**Crystals of space group R3m: calculated density, mean nearest-neighbour distance and isotopically pure lattice thermal conductivity at 300 K**

Calculations with r2SCAN in VASP 6.6.1 yielded the density, mean nearest-neighbour distance and isotopically pure lattice thermal conductivity at 300 K of 12 crystals of space group R3m, which are listed below. The mean atomic mass listed in the table follows from the composition and requires no calculation.

| crystal | density (g/cm³) | mean nearest-neighbour distance (Å) | lattice thermal conductivity at 300 K, single isotopes (W/(m K)) | mean atomic mass (u) |
|---|---|---|---|---|
| GeTe | 5.954 | 2.8145 | 3 | 100.11 |
| MgTe | 3.739 | 2.7973 | 15 | 75.95 |
| InAlSb2 | 4.957 | 2.7152 | 18 | 96.33 |
| Ga2SbAs | 5.413 | 2.5183 | 24 | 84.03 |
| AlGaSbAs | 4.713 | 2.5121 | 28 | 73.35 |
| AlTlAsP | 5.583 | 2.4821 | 19 | 84.31 |
| AlInAsP | 4.239 | 2.4643 | 39 | 61.92 |
| Al3Ga2As3P2 | 3.858 | 2.4005 | 39 | 50.71 |
| Si7Sn | 3.010 | 2.3758 | 55 | 39.41 |
| Si7Ge | 2.739 | 2.3584 | 85 | 33.65 |
| Al3B2As3P2 | 3.544 | 2.1966 | 23 | 38.93 |
| AlN | 3.271 | 1.8888 | 228 | 20.49 |

In general, a higher isotopically pure lattice thermal conductivity at 300 K is accompanied by a lower mean atomic mass. Not all crystals follow this pattern. The isotopically pure lattice thermal conductivity at 300 K is higher for AlInAsP (39 W/(m K)) than for Al3B2As3P2 (23 W/(m K)), whereas the mean atomic mass of AlInAsP (61.92 u) is higher than that of Al3B2As3P2 (38.93 u). The isotopically pure lattice thermal conductivity at 300 K ranges from 3 W/(m K) for GeTe to 228 W/(m K) for AlN.

Whether each of these crystals can actually be prepared lies outside the scope of such calculations, and several of them are known only as hypothetical structures.